For 7 point defects in crystals that contain scandium, the defect formation energy and maximum shift of a host atom listed here come from calculations with SevenNet-l3i5+D3(BJ), carried out in SevenNet 0.13.0.

```
crystal,crystal structure,defect,defect formation energy (eV),max. shift of a host atom (Å)
Sc2AlGaO6,R3,"Sc vacancy (site 1 of 2), cell of 39 atoms",11.85,0.21
Sc2Al2InN5,R3m,"Al vacancy (site 1 of 2), cell of 39 atoms",6.96,0.17
LaSc2BiO6,R3,"Bi interstitial, cell of 31 atoms",5.52,2.20
YSc4InN6,C2,"In-on-Sc antisite (site 1 of 4), cell of 36 atoms",4.45,0.06
ScAl2N3,Cm,"N vacancy (site 1 of 6), cell of 35 atoms",4.37,0.09
ScInAu2O4,P-3m1,"O vacancy (next to 1 Au and 3 Sc), cell of 31 atoms",3.83,0.67
YSc2In2N5,R-3m,"Cu interstitial, cell of 31 atoms",3.83,0.58
```

Of all the crystals listed, the Bi interstitial in LaSc2BiO6 has the largest maximum shift of a host atom, namely 2.20 Å, and the In-on-Sc antisite in YSc4InN6 the smallest, namely 0.06 Å. In this set of crystals, the maximum shift of a host atom does not appear to depend in any clear way on the defect formation energy. A mean maximum shift of a host atom of 1.03 Å for the 3 crystals that contain oxygen stands against 0.22 Å for all the others.